# Calculated mean nearest-neighbour distance and formation energy of crystals that contain hafnium

Set: 19 crystals that contain hafnium. Quantities: mean nearest-neighbour distance and formation energy. Source: MACE-MPA-0 calculations in MACE. Mean atomic mass comes from the formula, not from the calculations.

```
crystal              mean atomic mass (u)  mean nearest-neighbour distance (Å)  formation energy (eV/atom)
HfTi2 (C2/m)                         91.4                                 2.91                        0.03
HfTa2NbV2C4 (Pm)                     78.3                                 2.14                       -0.53
Hf5VC4 (P-3m1)                       99.1                                 2.22                       -0.62
HfCoNiSi2 (Cccm)                     70.5                                 2.37                       -0.76
Hf2NiPtSi2 (P2_1/m)                 111.2                                 2.50                       -0.99
ZrHfNiP (Pm)                         89.8                                 2.49                       -1.00
Hf3Si3N8 (P-6)                       52.3                                 1.83                       -1.23
HfNbN2 (Pmmn)                        74.9                                 2.23                       -1.46
ZrHfVN3 (I4mm)                       60.4                                 2.17                       -1.50
ZrHfN2 (P-6m2)                       74.4                                 2.28                       -1.75
Zr3Hf4N7 (R-3m)                      77.5                                 2.26                       -1.79
Hf2N2O (C2/m)                        80.2                                 2.13                       -2.27
HfSiGe2O8 (P-1)                      40.0                                 1.86                       -2.44
HfSi2GeO8 (Pmm2)                     36.3                                 1.82                       -2.65
CsScHf2O6 (P4/mmm)                   63.1                                 2.20                       -3.03
Hf3SnO8 (P-4m2)                      65.2                                 2.06                       -3.17
HfSiO4 (I4_1/a)                      45.1                                 1.75                       -3.28
ZrHf2O6 (C222)                       60.5                                 1.96                       -3.35
Y2Hf2O7 (C2/m)                       58.8                                 2.03                       -3.67
```

A larger mean nearest-neighbour distance usually goes with a higher mean atomic mass in this table. Not all pairs follow the trend. HfCoNiSi2 has a larger mean nearest-neighbour distance than Hf2N2O (2.37 Å vs. 2.13 Å). Its mean atomic mass is lower, though: 70.5 u vs. 80.2 u. Mean nearest-neighbour distance: 2.22 Å for Hf5VC4, 2.20 Å for CsScHf2O6. Mean atomic mass: 99.1 u and 63.1 u. Close in the first, clearly apart in the second. Top of the range in mean nearest-neighbour distance: HfTi2, 2.91 Å. Bottom: HfSiO4, 1.75 Å.